The volume per atom, density and formation energy of 11 crystals that contain zirconium were calculated with rev-vdW-DF2 in CP2K, and the results are collected in the following table. The mean atomic mass is not a result of the calculations but follows directly from the chemical formula.

| crystal | structure | volume per atom (Å³) | density (g/cm³) | mean atomic mass (u) | formation energy (eV/atom) |
|---|---|---|---|---|---|
| Zr2HfN3 | P-3m1 | 11.82 | 9.44 | 67 | -2.067 |
| ZrWS2 | Pmm2 | 16.00 | 8.80 | 85 | -0.926 |
| Zr2HfC3 | P-3m1 | 12.85 | 8.55 | 66 | -1.048 |
| ZrHf2Te2Se4 | C2/m | 27.36 | 6.87 | 113 | -1.228 |
| ZrHfTe2Se2 | P2/m | 28.44 | 6.64 | 114 | -1.191 |
| ZrTiGe2 | Amm2 | 18.00 | 6.56 | 71 | -0.529 |
| ZrMoTe3S | P3m1 | 26.70 | 6.24 | 100 | -0.724 |
| ZrHfTiTe2Se4 | Cm | 26.31 | 6.23 | 99 | -1.156 |
| ZrTa2SnS8 | P2 | 22.05 | 5.20 | 69 | -1.153 |
| Zr4HfSn3S16 | C2/m | 22.76 | 4.29 | 59 | -1.239 |
| ZrTi2S6 | P-3m1 | 19.82 | 3.53 | 42 | -1.613 |

Among these crystals, ZrHfTe2Se2 has the largest volume per atom (28.44 Å³) and Zr2HfN3 the smallest volume per atom (11.82 Å³). A higher mean atomic mass is, for most entries, accompanied by a larger volume per atom. One exception concerns ZrWS2 and Zr4HfSn3S16. The mean atomic mass is higher for ZrWS2 (85 u) than for Zr4HfSn3S16 (59 u), whereas the volume per atom is smaller for ZrWS2 (16.00 Å³) than for Zr4HfSn3S16 (22.76 Å³).